## Computed band gap, Poisson's ratio and shear modulus for crystals that contain chlorine

The band gap, Poisson's ratio and shear modulus of the 15 crystals that contain chlorine in the following table are calculated values, obtained with r2SCAN as implemented in GPAW.

```
crystal             structure  band gap (eV)  Poisson's ratio  shear modulus (GPa)
LiCl                rock salt           7.27             0.22                 25.0
Ca3AsCl3                Pm-3m           2.20             0.22                 28.3
Li4Br3Cl                Pm-3m           6.13             0.23                 20.1
Li6MnCl8                Fm-3m           3.47             0.23                 20.4
NaLiCl2                P4/mmm           6.43             0.23                 20.6
Li6CdCl8                Fm-3m           4.90             0.24                 19.6
Cs2NaInCl6              Fm-3m           3.75             0.26                 13.6
CsGeCl3      cubic perovskite           0.94             0.26                 17.7
Rb2SnCl6                Fm-3m           3.05             0.27                  8.2
Rb2PbCl6                Fm-3m           1.62             0.28                  7.6
SrCl2                fluorite           5.95             0.32                 15.2
BaCl2                fluorite           6.04             0.33                 12.7
Mg4AsBr3Cl2             P-62m           2.70             0.34                 12.2
CaCl2                fluorite           5.37             0.35                 14.7
Mg4AsCl5                P-62m           3.23             0.36                 11.7
```

The Poisson's ratio and the shear modulus tend to move in opposite directions: where the Poisson's ratio is higher, the shear modulus is mostly lower. CaCl2 and Rb2SnCl6 go against this: CaCl2 has the higher Poisson's ratio of the two (0.35 against 0.27), yet its shear modulus is higher (14.7 GPa against 8.2 GPa).